**Calculated static permittivity, bulk modulus, effective hole mass and electronic permittivity for crystals of four elements**

For 6 crystals of four elements, the static permittivity, bulk modulus, effective hole mass and electronic permittivity were computed at the PBEsol level with the unnamed code. The values are given in the table.

| crystal | static relative permittivity | bulk modulus (GPa) | hole mass (mₑ) | electronic relative permittivity |
|---|---|---|---|---|
| ZrTi2Zn3N6 (P31m) | 101 | 196.92 | 0.44 | 10.95 |
| YScGaN3 (P3m1) | 50 | 195.03 | 0.61 | 9.78 |
| LiAl3As2Se2 (P-4m2) | 9 | 51.75 | 0.40 | 6.95 |
| Al2Ga2InN5 (Imm2) | 10 | 180.95 | 0.52 | 5.88 |
| LiGaSeS (I2_12_12_1) | 8 | 42.43 | 0.51 | 5.55 |
| Mg2Zn3SeS4 (R3m) | 8 | 66.04 | 0.42 | 5.49 |

The highest bulk modulus in the table was found for ZrTi2Zn3N6, at 196.92 GPa, and the lowest for LiGaSeS, at 42.43 GPa. The data showed a general tendency for the bulk modulus to be higher where the static permittivity was higher.

The comparison of LiAl3As2Se2 with Mg2Zn3SeS4 ran counter to this: a static permittivity of 9 against 8 came with a bulk modulus of 51.75 GPa against 66.04 GPa, so the bulk modulus of LiAl3As2Se2 was lower. The mean bulk modulus was 53.41 GPa among the 3 crystals that contain selenium and 190.97 GPa among the others.